For this entry we calculated the formation energy, volume per atom and band gap of 8 crystals that contain cadmium, using PBE as implemented in GPAW. The mean atomic mass column is taken from the formula, not from any of the runs.

| crystal | formation energy (eV/atom) | volume per atom (Å³) | mean atomic mass (u) | band gap (eV) |
|---|---|---|---|---|
| Zn2Cd2SeS3 (Pm) | -0.68 | 23.77 | 66 | 0.89 |
| CdCu2GeSe4 (I-42m) | -0.35 | 23.97 | 79 | 0.00 |
| Mg2CdTe2Se (P3m1) | -0.84 | 32.29 | 83 | 1.13 |
| Cd3SnSe2S2 (P3m1) | -0.52 | 29.53 | 85 | 0.85 |
| Zn2Cd3HgSe6 (P3m1) | -0.57 | 27.71 | 95 | 0.19 |
| ScCd3Ag4 (Im-3m) | -0.07 | 19.65 | 102 | 0.00 |
| CdSn2Te3 (P-3m1) | -0.28 | 31.24 | 122 | 0.00 |
| MgCdHg2Te4 (Pmm2) | -0.43 | 35.89 | 131 | 0.27 |

Where the formation energy is higher, the band gap is usually smaller. Take Cd3SnSe2S2 (formation energy -0.52 eV/atom, band gap 0.85 eV) and Zn2Cd3HgSe6 (formation energy -0.57 eV/atom, band gap 0.19 eV). The first has the higher formation energy, but its band gap is larger, which goes against the trend.